The bulk modulus and Poisson's ratio of 12 crystals with the cubic perovskite structure that contain fluorine fill the table below. None of these numbers is measured. UPET computes them all with PET-OMat-S.

| crystal | bulk modulus (GPa) | Poisson's ratio |
|---|---|---|
| KMgF3 | 66.97 | 0.237 |
| CsMgF3 | 63.65 | 0.258 |
| RbCaF3 | 47.69 | 0.269 |
| KCaF3 | 48.16 | 0.277 |
| CsMnF3 | 57.42 | 0.285 |
| CaTlF3 | 50.16 | 0.296 |
| KMnF3 | 60.52 | 0.298 |
| KZnF3 | 70.62 | 0.301 |
| CsSnF3 | 41.26 | 0.319 |
| KCdF3 | 55.52 | 0.332 |
| KSnF3 | 42.62 | 0.350 |
| KPdF3 | 68.22 | 0.357 |

In these crystals, the Poisson's ratio does not follow the bulk modulus in any clear way. The Poisson's ratio ranges from 0.237 for KMgF3 up to 0.357 for KPdF3.